Set: 10 point defects in crystals that contain oxygen. Quantities: distance to the site's neighbours, change in volume per atom and maximum gap near the Fermi level. Source: PBEsol calculations in CP2K.

```
crystal    crystal structure                      defect  mean distance to neighbours (Å)  change in volume (%)  max. gap near the Fermi level (eV)
BaGeB2O6                 R-3                      25% Al                           1.7831                 4.231                               2.927
SnSiO4                  P2_1                     12.5% F                           1.8016                10.568                               1.603
Pb3O4                   Pbam  Al-doped, cell of 28 atoms                           2.0147                -5.716                               0.644
WO3                   P4/ncc                    12.5% In                           2.0642                 6.539                               0.560
LiNbO3                   R3c  Bi-doped, cell of 40 atoms                           2.1350                 1.616                               1.757
Cd2SnO4                 Imma  Sb-doped, cell of 28 atoms                           2.2249                 2.276                               0.579
ZrO2                  P2_1/c  Pb-doped, cell of 24 atoms                           2.2531                 2.284                               2.102
RbLiTa2O6               Pmm2                     16.7% F                           2.2612                 3.313                               2.117
TaNbO5                    Pm                      10% Cl                           2.4219                 1.961                               2.185
SrBi2O6                P-31m   S-doped, cell of 27 atoms                           2.5644                 2.982                               0.403
```

Of all entries, BaGeB2O6 with 25% Al shows the largest maximum gap near the Fermi level, 2.927 eV. At the other end is S-doped SrBi2O6, with 0.403 eV. The maximum gap near the Fermi level gives no useful guide to the distance to the site's neighbours for these crystals.